For each of 14 crystals of four elements the table gives density of states near the Fermi level and mean nearest-neighbour distance from PBE+D3(BJ) calculations run in GPAW 26.7.0.

```
crystal,DOS within 0.2 eV of the Fermi level (states/eV per atom),mean nearest-neighbour distance (Å)
InAgNF (P3m1),0.5,2.1867
Y2C2IBr (Cm),0.3,2.2072
TaFeP2Br2 (P-6m2),0.5,2.4578
NbFeAs2Cl2 (P-6m2),0.6,2.4645
TiMoTeS3 (P3m1),0.6,2.4666
TaNbSeS3 (P3m1),0.8,2.4869
Pt2TeSeS2 (P3m1),0.3,2.4966
TaWSe2S2 (P-6m2),0.4,2.5004
TaMoSe3S (P3m1),0.4,2.5208
HfTaSe3S (P3m1),0.4,2.5890
In2W2GeP (Amm2),0.5,2.5919
NbInP2I2 (P2/m),0.5,2.6103
ScPTe2Se2 (P-6m2),0.6,2.7332
ZrHfTe2Se2 (C2/m),0.2,2.7369
```

The mean nearest-neighbour distance is largest for ZrHfTe2Se2 (2.7369 Å) and smallest for InAgNF (2.1867 Å). Here the mean nearest-neighbour distance gives no clear indication of the density of states near the Fermi level. For TaNbSeS3, the mean nearest-neighbour distance is 2.4869 Å and the density of states near the Fermi level is 0.8 states/eV per atom. For Pt2TeSeS2, they are 2.4966 Å and 0.3 states/eV per atom. The mean nearest-neighbour distances nearly agree, while the densities of states near the Fermi level do not.